**Overview of maximum gap near the Fermi level and substitution energy for point defects in crystals that contain oxygen**

You'll find 12 point defects in crystals that contain oxygen listed below together with their maximum gap near the Fermi level and substitution energy, each calculated with PBE using VASP 6.6.1.

```
crystal    crystal structure                                                                defect  max. gap near the Fermi level (eV)  substitution energy (eV)
ZrTi3O8                 C222                                            As-doped, cell of 36 atoms                                0.63                      7.08
ScBiO3                   R3c                                            Mn-doped, cell of 30 atoms                                1.01                      4.94
BaTiO3                   R3m  Rb-doped, −1.6% biaxial strain in the (0001) plane, cell of 35 atoms                                2.46                      4.52
La2O3                  P-3m1                                            Ba-doped, cell of 30 atoms                                3.91                      4.25
ZrHfSi2O8              I-4m2                                            Ge-doped, cell of 36 atoms                                4.64                      3.75
TiO2                P4_2/mnm                                            Cl-doped, cell of 24 atoms                                1.93                      3.02
Hf3TiO8                I-42m                                            La-doped, cell of 24 atoms                                3.45                      2.79
Na3CuO2                 R-3c                                            Pt-doped, cell of 24 atoms                                1.23                      0.89
MgZnO2                Pmn2_1                                            Li-doped, cell of 32 atoms                                2.18                      0.83
HfSiO4                  Cmmm                                            Zr-doped, cell of 24 atoms                                1.71                      0.52
MgZn2O3               Cmc2_1                                            La-doped, cell of 24 atoms                                1.21                      0.15
MgZn3O4                I-42m                                            Ga-doped, cell of 32 atoms                                1.14                     -0.10
```

- Of all the crystals here, Ge-doped ZrHfSi2O8 has the largest maximum gap near the Fermi level (4.64 eV) and As-doped ZrTi3O8 the smallest (0.63 eV).
- There is no obvious link between the substitution energy and the maximum gap near the Fermi level here.
- Averaged over the 3 crystals that contain hafnium, the maximum gap near the Fermi level is 3.27 eV. For the others it is 1.74 eV.